## Calculated electron affinity and band gap of single layers

We consider here 13 single layers, whose electron affinity and band gap were computed with PBEsol in VASP and are listed in the table that follows. The crystal structures had previously been relaxed with PBE+D3(BJ).

| crystal | electron affinity (eV) | band gap (eV) |
|---|---|---|
| GeP | 4.0 | 1.59 |
| TiPbBr6 | 5.3 | 1.47 |
| InS | 4.6 | 1.87 |
| WS2 | 3.8 | 1.92 |
| SnO2 | 5.8 | 2.64 |
| CrGeTe3 | 4.7 | 0.18 |
| CdI2 | 3.9 | 2.37 |
| P | 4.2 | 0.70 |
| GaSe | 3.9 | 1.97 |
| BiSbTe2Se | 4.4 | 0.67 |
| ZrV2H2O6 | 5.1 | 2.73 |
| MoS2 | 4.1 | 1.79 |
| ZrHf2S6 | 5.3 | 1.07 |

Knowing the electron affinity of a crystal in this set would tell one little about its band gap. Of the crystals in the table, SnO2 has the largest electron affinity, at 5.8 eV, and WS2 the smallest, at 3.8 eV.